Table of change in volume per atom, maximum gap near the Fermi level and distance to the site's neighbours for point defects in crystals that contain lithium

Below are the change in volume per atom, maximum gap near the Fermi level and distance to the site's neighbours of 12 point defects in crystals that contain lithium. All values come from PBE calculations run in VASP.

| crystal | crystal structure | defect | change in volume (%) | max. gap near the Fermi level (eV) | mean distance to neighbours (Å) |
|---|---|---|---|---|---|
| Li2AlGaO4 | C222_1 | Si-doped, cell of 32 atoms | 0.35 | 3.75 | 1.67 |
| Li3PO4 | Pmn2_1 | Si-doped, cell of 32 atoms | 1.29 | 5.74 | 1.64 |
| NaLiNb2O6 | R3 | Hf-doped, cell of 40 atoms | 1.16 | 3.20 | 2.04 |
| LiCdPO4 | C2 | Tl-doped, +1.6% biaxial strain in the (110) plane, cell of 35 atoms | 1.35 | 1.96 | 2.42 |
| Li4Zn4As3P | P-43m | 12.5% Ga | 1.97 | 0.26 | 2.60 |
| Li4ZnH3N3 | Imm2 | Ga-doped, cell of 44 atoms | 2.90 | 1.74 | 2.02 |
| LiYS2 | R-3m | 14.3% Ti | -2.52 | 1.45 | 2.55 |
| Li6Hf2O7 | C2/c | V-doped, cell of 30 atoms | -3.69 | 1.68 | 1.99 |
| Li5PCl2 | P2/m | Na-doped, cell of 32 atoms | 2.47 | 1.67 | 2.74 |
| Li2HfWO6 | R3 | Ni-doped, cell of 40 atoms | 0.53 | 1.31 | 2.08 |
| LiIO3 | P6_3 | Ti-doped, cell of 30 atoms | -6.34 | 3.05 | 1.80 |
| KNaLi2Se2 | P4mm | Sb-doped, cell of 24 atoms | 4.17 | 1.09 | 2.85 |

A larger maximum gap near the Fermi level is, as a rule, accompanied by a smaller distance to the site's neighbours. The tendency does not hold for Hf-doped NaLiNb2O6 and V-doped Li6Hf2O7. Although the maximum gap near the Fermi level of Hf-doped NaLiNb2O6, 3.20 eV, is larger than that of V-doped Li6Hf2O7, 1.68 eV, its distance to the site's neighbours of 2.04 Å is larger than the 1.99 Å of V-doped Li6Hf2O7. At 5.74 eV, the maximum gap near the Fermi level of Si-doped Li3PO4 is the largest in the table. The smallest is that of Li4Zn4As3P with 12.5% Ga, at 0.26 eV. V-doped Li6Hf2O7 and Na-doped Li5PCl2 have nearly the same maximum gap near the Fermi level, 1.68 eV and 1.67 eV, but clearly different distances to the site's neighbours, 1.99 Å and 2.74 Å. Averaged over the 7 crystals that contain oxygen, the maximum gap near the Fermi level is 2.96 eV. For the rest it is 1.24 eV.